Calculated elastic constant C12 and density for crystals that contain carbon

Listed are 6 crystals that contain carbon with their elastic constant C12 and density, all calculated with optB88-vdW as implemented in CP2K 2026.2.

```
crystal	structure	C12 (GPa)	density (g/cm³)
Ti3AuC	Pm-3m	81.2	8.042
SiC	R-3m	69.0	3.003
HfTaC2	P4/mmm	178.4	13.546
TiC	rock salt	122.1	4.871
TaNbC2	P4/mmm	224.3	10.942
ZrHfCN	P3m1	152.0	9.978
```

The density tends to follow the elastic constant C12: a higher elastic constant C12 usually comes with a higher density. The tendency does not hold for TiC and Ti3AuC. With a higher elastic constant C12 (122.1 GPa against 81.2 GPa), TiC still has a lower density (4.871 g/cm³ against 8.042 g/cm³).